**Volume per atom, density and minimum direct gap of crystals of space group P6_3mc that contain carbon**

The table lists volume per atom, density and minimum direct gap for 10 crystals of space group P6_3mc that contain carbon. All values are calculated with PBE in VASP.

| crystal | volume per atom (Å³) | density (g/cm³) | minimum direct gap (eV) |
|---|---|---|---|
| ScAuC | 15.305 | 9.18 | 0.33 |
| HfSi2C3 | 12.287 | 6.10 | 0.98 |
| GeC | 12.202 | 5.76 | 3.05 |
| NbGaC2 | 13.746 | 5.64 | 0.98 |
| ZrC | 15.336 | 5.59 | 0.69 |
| TiGeC2 | 12.783 | 4.69 | 1.35 |
| Si2GeC3 | 11.050 | 4.13 | 3.23 |
| ZrSi2C3 | 12.393 | 4.10 | 0.67 |
| TiSi2C3 | 11.379 | 3.41 | 1.14 |
| SiC3 | 8.195 | 3.25 | 3.41 |

The largest volume per atom belongs to ZrC at 15.336 Å³, the smallest volume per atom to SiC3 at 8.195 Å³. Mostly, a crystal with a larger minimum direct gap has a smaller volume per atom. NbGaC2 and ZrSi2C3 go against this. NbGaC2 has the larger minimum direct gap (0.98 eV against 0.67 eV) but a larger volume per atom (13.746 Å³ against 12.393 Å³). Likewise, TiGeC2 has a larger minimum direct gap than HfSi2C3 (1.35 eV against 0.98 eV) but a larger volume per atom (12.783 Å³ against 12.287 Å³). Averaged over the 5 crystals that contain silicon, volume per atom is 11.061 Å³. The remaining crystals average 13.874 Å³. PBE generally yields volumes a little larger than measured ones, and densities correspondingly a little too low.